Computed density of states near the Fermi level, maximum shift of a host atom and outward shift of the neighbours for point defects in crystals that contain strontium

The table lists the calculated density of states near the Fermi level, maximum shift of a host atom and outward shift of the neighbours of 13 point defects in crystals that contain strontium. All values were obtained with PBEsol in VASP 6.6.1.

```json
[
  {"crystal": "Sr2CaTa3O9", "crystal structure": "P4/mmm", "defect": "Ta vacancy (site 1 of 2), cell of 29 atoms", "DOS within 0.4 eV of the Fermi level (states/eV per atom)": 0.07, "max. shift of a host atom (Å)": 0.377, "mean outward shift of neighbours (Å)": 0.096},
  {"crystal": "SrGa2H2", "crystal structure": "P-3m1", "defect": "Sr vacancy, cell of 39 atoms", "DOS within 0.4 eV of the Fermi level (states/eV per atom)": 0.15, "max. shift of a host atom (Å)": 0.083, "mean outward shift of neighbours (Å)": 0.053},
  {"crystal": "Sr2Sc2As2C", "crystal structure": "P-6m2", "defect": "C vacancy, cell of 27 atoms", "DOS within 0.4 eV of the Fermi level (states/eV per atom)": 0.50, "max. shift of a host atom (Å)": 0.283, "mean outward shift of neighbours (Å)": 0.283},
  {"crystal": "SrPd2", "crystal structure": "cubic Laves", "defect": "Sr vacancy, cell of 23 atoms", "DOS within 0.4 eV of the Fermi level (states/eV per atom)": 0.44, "max. shift of a host atom (Å)": 0.433, "mean outward shift of neighbours (Å)": -0.061},
  {"crystal": "SrAl2", "crystal structure": "cubic Laves", "defect": "Sr vacancy, cell of 23 atoms", "DOS within 0.4 eV of the Fermi level (states/eV per atom)": 0.55, "max. shift of a host atom (Å)": 0.228, "mean outward shift of neighbours (Å)": -0.027},
  {"crystal": "SrAl4", "crystal structure": "I4/mmm", "defect": "Sr vacancy, cell of 24 atoms", "DOS within 0.4 eV of the Fermi level (states/eV per atom)": 0.28, "max. shift of a host atom (Å)": 0.068, "mean outward shift of neighbours (Å)": -0.015},
  {"crystal": "SrCd2Sb2", "crystal structure": "P-3m1", "defect": "Sb vacancy, cell of 29 atoms", "DOS within 0.4 eV of the Fermi level (states/eV per atom)": 0.13, "max. shift of a host atom (Å)": 0.531, "mean outward shift of neighbours (Å)": -0.173},
  {"crystal": "SrAg2Si2", "crystal structure": "I4/mmm", "defect": "Ag-on-Si antisite, cell of 25 atoms", "DOS within 0.4 eV of the Fermi level (states/eV per atom)": 0.33, "max. shift of a host atom (Å)": 0.177, "mean outward shift of neighbours (Å)": 0.158},
  {"crystal": "SrZn2Sb2", "crystal structure": "P-3m1", "defect": "Sr-on-Zn antisite, cell of 30 atoms", "DOS within 0.4 eV of the Fermi level (states/eV per atom)": 0.06, "max. shift of a host atom (Å)": 0.283, "mean outward shift of neighbours (Å)": 0.280},
  {"crystal": "SrAl2Si2", "crystal structure": "P-3m1", "defect": "Sr vacancy, cell of 29 atoms", "DOS within 0.4 eV of the Fermi level (states/eV per atom)": 0.26, "max. shift of a host atom (Å)": 0.047, "mean outward shift of neighbours (Å)": -0.046},
  {"crystal": "SrCuP", "crystal structure": "P6_3/mmc", "defect": "P vacancy, cell of 23 atoms", "DOS within 0.4 eV of the Fermi level (states/eV per atom)": 0.26, "max. shift of a host atom (Å)": 0.266, "mean outward shift of neighbours (Å)": 0.266},
  {"crystal": "BaSrSi4", "crystal structure": "P2/m", "defect": "Ba vacancy, cell of 23 atoms", "DOS within 0.4 eV of the Fermi level (states/eV per atom)": 0.35, "max. shift of a host atom (Å)": 0.079, "mean outward shift of neighbours (Å)": -0.054},
  {"crystal": "SrAg2Ge2", "crystal structure": "I4/mmm", "defect": "Ag vacancy, cell of 24 atoms", "DOS within 0.4 eV of the Fermi level (states/eV per atom)": 0.36, "max. shift of a host atom (Å)": 0.086, "mean outward shift of neighbours (Å)": -0.078}
]
```

With 0.531 Å, the Sb vacancy in SrCd2Sb2 has the largest maximum shift of a host atom of all crystals in the table, whereas the maximum shift of a host atom of the Sr vacancy in SrAl2Si2 is smallest, at 0.047 Å. For the crystals in the table, the density of states near the Fermi level gives no clear indication of the maximum shift of a host atom.